Calculations with MACE-MPA-0+D3(BJ) in MACE give the volume per atom and density of the 10 crystals that contain arsenic listed in the table below. One column stands apart: the mean atomic mass is fixed by the formula and is not a result of the calculations.

```json
[
  {"crystal": "B3AsP2 (I-4m2)", "volume per atom (Å³)": 12.0, "mean atomic mass (u)": 28.22, "density (g/cm³)": 3.9},
  {"crystal": "CaAs2O6 (P-31m)", "volume per atom (Å³)": 11.7, "mean atomic mass (u)": 31.77, "density (g/cm³)": 4.5},
  {"crystal": "Li2TaAsO6 (R-3)", "volume per atom (Å³)": 9.8, "mean atomic mass (u)": 36.57, "density (g/cm³)": 6.2},
  {"crystal": "AlGaIn2AsP3 (Pm)", "volume per atom (Å³)": 23.6, "mean atomic mass (u)": 61.77, "density (g/cm³)": 4.4},
  {"crystal": "Al2Ga3InAs6 (Cm)", "volume per atom (Å³)": 23.7, "mean atomic mass (u)": 68.96, "density (g/cm³)": 4.8},
  {"crystal": "AlIn2As2P (Cm)", "volume per atom (Å³)": 25.5, "mean atomic mass (u)": 72.91, "density (g/cm³)": 4.7},
  {"crystal": "AlInAs2 (P-4m2)", "volume per atom (Å³)": 25.5, "mean atomic mass (u)": 72.91, "density (g/cm³)": 4.7},
  {"crystal": "In2AsP (I-42d)", "volume per atom (Å³)": 27.2, "mean atomic mass (u)": 83.88, "density (g/cm³)": 5.1},
  {"crystal": "AlIn3As4 (Amm2)", "volume per atom (Å³)": 27.0, "mean atomic mass (u)": 83.89, "density (g/cm³)": 5.2},
  {"crystal": "Sb2AsBr2Cl (Pmn2_1)", "volume per atom (Å³)": 28.7, "mean atomic mass (u)": 85.62, "density (g/cm³)": 5.0}
]
```

Of all the crystals in the table, Sb2AsBr2Cl has the largest volume per atom, 28.7 Å³, and Li2TaAsO6 the smallest, 9.8 Å³. The volume per atom tends to follow the mean atomic mass. Crystals whose mean atomic mass is higher mostly show a larger volume per atom, though not in every case. Compare Li2TaAsO6 with B3AsP2. The mean atomic mass is 36.57 u for Li2TaAsO6 and 28.22 u for B3AsP2, so that of Li2TaAsO6 is higher. Even so, the volume per atom of Li2TaAsO6, 9.8 Å³, is smaller than that of B3AsP2, 12.0 Å³.